**Crystals that contain bismuth: volume per atom and Poisson's ratio**

Here we collect the volume per atom and Poisson's ratio of 17 crystals that contain bismuth. The values come from calculations with PBEsol, run in the unnamed plane-wave code.

```
crystal	structure	volume per atom (Å³)	Poisson's ratio
LaAl2BiO6	P-3m1	13.1	0.40
K2TaBiO6	P4/mmm	13.6	0.20
BaBiAsO6	P312	15.4	0.32
V4Fe4Bi3As	P-43m	15.9	0.44
Ti2TaBi	P4/mmm	18.4	0.28
Nb3Bi	Pm-3n	18.7	0.32
Th2BiN2	I4/mmm	22.6	0.27
Bi2SeS2	Pnma	25.3	0.34
NaBiSe2	R-3m	26.4	0.25
LiIn2BiS2	I-4m2	26.6	0.33
AlInBi2	Amm2	27.2	0.29
IrBi3	Im-3	28.3	0.29
Bi2Se3	P-3m1	29.1	0.30
GaInBiAs	R3m	30.1	0.30
Bi3Sb	Pm	33.5	0.31
InBi	zinc blende	38.0	0.32
K3Bi	Fm-3m	39.1	0.28
```

The volume per atom ranges from 13.1 Å³ for LaAl2BiO6 to 39.1 Å³ for K3Bi. The volume per atom and the Poisson's ratio show no clear relation in this table. Among these crystals, 3 contain oxygen. Their mean volume per atom is 14.0 Å³. For the rest it is 27.1 Å³. Whether every crystal here can be made is not shown by these calculations. Some have only been described on paper.